Bulk modulus and elastic constant C13 of crystals that contain platinum

For each of 15 crystals that contain platinum, bulk modulus and elastic constant C13 are given. These were obtained with PET-OMat-S, run in UPET.

```
crystal       structure  bulk modulus (GPa)  C13 (GPa)
ScTaFe3Pt3        P-4m2              118.34       80.7
Mn4Fe5Pt         P4/mmm              171.17      159.1
Co3Pt2Re3         P-6m2              253.45      153.1
AlCoPt2             R3m              185.90      110.5
Co2Pt2SnSb          R3m              118.40      107.0
Ni2Pt2SiGe         P4mm              192.71      148.6
Fe4Ni3Pt         I4/mmm              170.85      135.6
Ni3Pt2Si3Ge2       P3m1              112.81      103.0
MnFe2Pt5         I4/mmm              204.66      177.0
AlCoCuPt           P4mm              165.77      156.2
LaNiPtSi2          I4mm              120.20       97.7
NiPt2Re          P4/mmm              282.05      239.7
NiCuPt             P3m1              191.78      117.2
Mn3Fe2Pt3         P-4m2               96.62       44.8
CoNiPt2            R-3m              203.00      117.5
```

- A higher elastic constant C13 mostly goes with a higher bulk modulus here.
- Compare Mn4Fe5Pt (elastic constant C13 159.1 GPa, bulk modulus 171.17 GPa) with CoNiPt2 (elastic constant C13 117.5 GPa, bulk modulus 203.00 GPa). Mn4Fe5Pt has the higher elastic constant C13, yet the lower bulk modulus.
- NiPt2Re has the highest bulk modulus in the table, at 282.05 GPa. Mn3Fe2Pt3 has the lowest, at 96.62 GPa.

Whether each of these crystals can be made is not shown by such calculations, and some are known only on paper.